We calculated the band gaps of 9 crystals of space group P3m1. The method was revTPSS, and the program was VASP 6.6.1. The results are in the table. A prior relaxation with PBEsol supplied the crystal structures. The mean atomic mass in the table followed directly from each formula.

| crystal | band gap (eV) | mean atomic mass (u) |
|---|---|---|
| MgCdS2 | 2.174 | 50.2 |
| YScGa2N4 | 1.850 | 41.2 |
| MgZnO2 | 1.727 | 30.4 |
| AlB2PN2 | 0.546 | 17.9 |
| Al3SbAsP | 0.483 | 51.4 |
| Mg2Zn3Cd3O8 | 0.276 | 44.4 |
| W2Si3C5 | 0.000 | 51.2 |
| AlIn2AsN2 | 0.000 | 59.9 |
| Nb6WC2O5 | 0.000 | 60.4 |

A higher mean atomic mass generally went with a smaller band gap. This was a tendency, not a strict rule. An exception appeared with MgCdS2. Its mean atomic mass of 50.2 u exceeded the 17.9 u of AlB2PN2. Its band gap of 2.174 eV was nonetheless larger than that of AlB2PN2, which was 0.546 eV.

The mean atomic mass was almost equal for MgCdS2 (50.2 u) and W2Si3C5 (51.2 u). The band gap was not: 2.174 eV and 0.000 eV. The 3 crystals that contain magnesium had a mean band gap of 1.392 eV. The others averaged 0.480 eV.